Density and mean nearest-neighbour distance computed for crystals of space group P3m1 that contain nitrogen

The table lists the density and mean nearest-neighbour distance of 18 crystals of space group P3m1 that contain nitrogen, calculated with r2SCAN in GPAW.

```
crystal      density (g/cm³)  mean nearest-neighbour distance (Å)
InBN2                  6.080                                 1.70
AlBPN                  2.989                                 1.77
MgGeN2                 4.338                                 1.88
GaAlN2                 4.670                                 1.91
Al3In3PN5              5.053                                 2.00
AlGa5As2N4             5.436                                 2.03
Ru2Mo2CN3              8.950                                 2.04
AlGaPN                 3.844                                 2.08
ZrHfSiN3               8.957                                 2.08
Al3In3As2N4            5.207                                 2.11
HfTi4VN6               7.161                                 2.13
TiTaNbN3               9.768                                 2.16
Ta2VWN4               13.451                                 2.16
HfW2CN2               15.027                                 2.16
Nb2Mo2CN3              8.462                                 2.18
HfTiNbN3               9.381                                 2.18
ZrTa5CN5              13.670                                 2.20
Ga2SbN                 6.039                                 2.28
```

Of all entries, HfW2CN2 has the highest density (15.027 g/cm³) and AlBPN the lowest density (2.989 g/cm³). Compared pair by pair, the crystal whose mean nearest-neighbour distance is larger usually has the higher density too.

AlGaPN and InBN2 run counter to this tendency. The mean nearest-neighbour distance of AlGaPN (2.08 Å) exceeds that of InBN2 (1.70 Å), whereas the density of AlGaPN (3.844 g/cm³) is lower than that of InBN2 (6.080 g/cm³). The same happens with Ga2SbN and ZrHfSiN3: Ga2SbN has the larger mean nearest-neighbour distance, 2.28 Å versus 2.08 Å, while its density, 6.039 g/cm³, is lower than that of ZrHfSiN3, 8.957 g/cm³.